**Crystals of space group Imm2: maximum zone-centre phonon frequency without LO shift, mean nearest-neighbour distance and Young's modulus**

The table below gives the maximum zone-centre phonon frequency without LO shift, mean nearest-neighbour distance and Young's modulus for 15 crystals of space group Imm2. All numbers come from PET-MAD-S 1.6 calculations run in UPET.

```json
[
  {"crystal": "Ge9Sn", "max. phonon at Γ, no LO shift (cm⁻¹)": 280.3, "mean nearest-neighbour distance (Å)": 2.4794, "Young's modulus (GPa)": 85.3},
  {"crystal": "In5SbAs2P2", "max. phonon at Γ, no LO shift (cm⁻¹)": 304.9, "mean nearest-neighbour distance (Å)": 2.6256, "Young's modulus (GPa)": 66.5},
  {"crystal": "Ga5SbAs2P2", "max. phonon at Γ, no LO shift (cm⁻¹)": 354.3, "mean nearest-neighbour distance (Å)": 2.4383, "Young's modulus (GPa)": 103.3},
  {"crystal": "Ti3MoN2", "max. phonon at Γ, no LO shift (cm⁻¹)": 670.4, "mean nearest-neighbour distance (Å)": 2.0285, "Young's modulus (GPa)": 267.4},
  {"crystal": "AlGa2As2P", "max. phonon at Γ, no LO shift (cm⁻¹)": 405.6, "mean nearest-neighbour distance (Å)": 2.4018, "Young's modulus (GPa)": 105.9},
  {"crystal": "Au2SnTe3", "max. phonon at Γ, no LO shift (cm⁻¹)": 171.0, "mean nearest-neighbour distance (Å)": 2.7330, "Young's modulus (GPa)": 32.8},
  {"crystal": "In3As2P", "max. phonon at Γ, no LO shift (cm⁻¹)": 304.8, "mean nearest-neighbour distance (Å)": 2.5864, "Young's modulus (GPa)": 67.3},
  {"crystal": "AlGaTlP3", "max. phonon at Γ, no LO shift (cm⁻¹)": 423.6, "mean nearest-neighbour distance (Å)": 2.4146, "Young's modulus (GPa)": 100.3},
  {"crystal": "GaInBSb3", "max. phonon at Γ, no LO shift (cm⁻¹)": 495.0, "mean nearest-neighbour distance (Å)": 2.5328, "Young's modulus (GPa)": 78.1},
  {"crystal": "SrCaBi", "max. phonon at Γ, no LO shift (cm⁻¹)": 174.9, "mean nearest-neighbour distance (Å)": 3.3542, "Young's modulus (GPa)": 53.1},
  {"crystal": "In5Sb3P2", "max. phonon at Γ, no LO shift (cm⁻¹)": 311.9, "mean nearest-neighbour distance (Å)": 2.6448, "Young's modulus (GPa)": 61.4},
  {"crystal": "Al5SbAs2P2", "max. phonon at Γ, no LO shift (cm⁻¹)": 437.3, "mean nearest-neighbour distance (Å)": 2.4484, "Young's modulus (GPa)": 99.0},
  {"crystal": "AlGa3InAs5", "max. phonon at Γ, no LO shift (cm⁻¹)": 375.5, "mean nearest-neighbour distance (Å)": 2.4801, "Young's modulus (GPa)": 92.5},
  {"crystal": "SrAl2Ga2", "max. phonon at Γ, no LO shift (cm⁻¹)": 331.0, "mean nearest-neighbour distance (Å)": 2.7435, "Young's modulus (GPa)": 69.3},
  {"crystal": "Si4GeC5", "max. phonon at Γ, no LO shift (cm⁻¹)": 869.8, "mean nearest-neighbour distance (Å)": 1.8935, "Young's modulus (GPa)": 398.9}
]
```

The table spans values of the Young's modulus from 32.8 GPa to 398.9 GPa. The top value is found for Si4GeC5. The bottom value is found for Au2SnTe3. Crystals with a higher Young's modulus tend to have a smaller mean nearest-neighbour distance. This is a general trend and not a strict rule. One exception can be seen when SrAl2Ga2 is compared with In5SbAs2P2. SrAl2Ga2 has the higher Young's modulus, 69.3 GPa against 66.5 GPa. But its mean nearest-neighbour distance is larger, 2.7435 Å against 2.6256 Å.